## Computed outward shift of the neighbours, maximum shift of a host atom and defect formation energy across point defects in crystals that contain nickel

Calculations with r2SCAN, carried out in the unnamed plane-wave code, give the outward shift of the neighbours, maximum shift of a host atom and defect formation energy of the 8 point defects in crystals that contain nickel listed below.

| crystal | crystal structure | defect | mean outward shift of neighbours (Å) | max. shift of a host atom (Å) | defect formation energy (eV) |
|---|---|---|---|---|---|
| Ni3S4 | Fd-3m | Ni vacancy (6-fold site), cell of 27 atoms | -0.006 | 0.08 | 2.8 |
| NiBi | NiAs type | Ni vacancy, cell of 31 atoms | -0.012 | 0.04 | 0.0 |
| NiRuSi2 | P2_1 | Si-on-Ni antisite, cell of 32 atoms | 0.040 | 0.22 | 3.1 |
| La2Ni2Sn | P4/mbm | Ni vacancy, cell of 29 atoms | 0.055 | 0.21 | 0.2 |
| NiTe | NiAs type | Te-on-Ni antisite, +0.5% biaxial strain in the (0001) plane, cell of 32 atoms | 0.206 | 0.25 | 3.2 |
| GaNi7P2 | I4/mmm | Ni vacancy (10-fold site), cell of 49 atoms | -0.009 | 0.06 | 1.0 |
| Th2Ni17 | P6_3/mmc | Ni vacancy (10-fold site), cell of 37 atoms | -0.043 | 0.08 | 1.4 |
| NiRuSiGe | P2_1 | Si-on-Ge antisite, cell of 32 atoms | -0.033 | 0.08 | -0.7 |

The outward shift of the neighbours spans from -0.043 Å for the Ni vacancy in Th2Ni17 up to 0.206 Å for the Te-on-Ni antisite in NiTe. Where the outward shift of the neighbours is larger, the maximum shift of a host atom is mostly larger too. Compared with the Ni vacancy in Th2Ni17, the Ni vacancy in NiBi has the larger outward shift of the neighbours (-0.012 Å against -0.043 Å). Even so, its maximum shift of a host atom is smaller: 0.04 Å against 0.08 Å. All defects considered here are neutral. Their energies refer to atoms exchanged with the pure elements.